**Table of maximum zone-centre phonon frequency without LO shift, minimum direct gap, heat capacity at 300 K and elastic constant C11 for crystals that contain copper**

So far I have finished 8 crystals that contain copper. The table shows their maximum zone-centre phonon frequency without LO shift, minimum direct gap, heat capacity at 300 K and elastic constant C11, all calculated with PBEsol in Quantum ESPRESSO.

| crystal | structure | max. phonon at Γ, no LO shift (cm⁻¹) | minimum direct gap (eV) | isobaric heat capacity at 300 K (J/(K·mol of atoms)) | C11 (GPa) |
|---|---|---|---|---|---|
| Ba2CuClO2 | R-3m | 650.92 | 2.3 | 23 | 76 |
| BaCuSF | P4/nmm | 299.45 | 1.5 | 24 | 120 |
| YCuO2 | R-3m | 678.20 | 2.6 | 20 | 190 |
| Ba2CuIO2 | R-3m | 647.18 | 2.1 | 23 | 68 |
| AlCuO2 | P6_3/mmc | 837.68 | 2.5 | 18 | 303 |
| GaCuO2 | R-3m | 711.70 | 1.7 | 19 | 246 |
| AlCuTe2 | I-42d | 315.74 | 1.1 | 24 | 80 |
| NbCu3Te4 | P-43m | 261.33 | 1.3 | 24 | 69 |

I find the highest elastic constant C11 for AlCuO2, at 303 GPa, and the lowest elastic constant C11 for Ba2CuIO2, at 68 GPa. On the whole, a higher maximum zone-centre phonon frequency without LO shift is mostly found in the crystals whose elastic constant C11 is higher. I note an exception in BaCuSF compared with Ba2CuClO2: its elastic constant C11 is higher (120 GPa versus 76 GPa), while its maximum zone-centre phonon frequency without LO shift is lower (299.45 cm⁻¹ versus 650.92 cm⁻¹). Although Ba2CuIO2 (68 GPa) and NbCu3Te4 (69 GPa) are nearly equal in elastic constant C11, they differ clearly in maximum zone-centre phonon frequency without LO shift, with 647.18 cm⁻¹ and 261.33 cm⁻¹ respectively.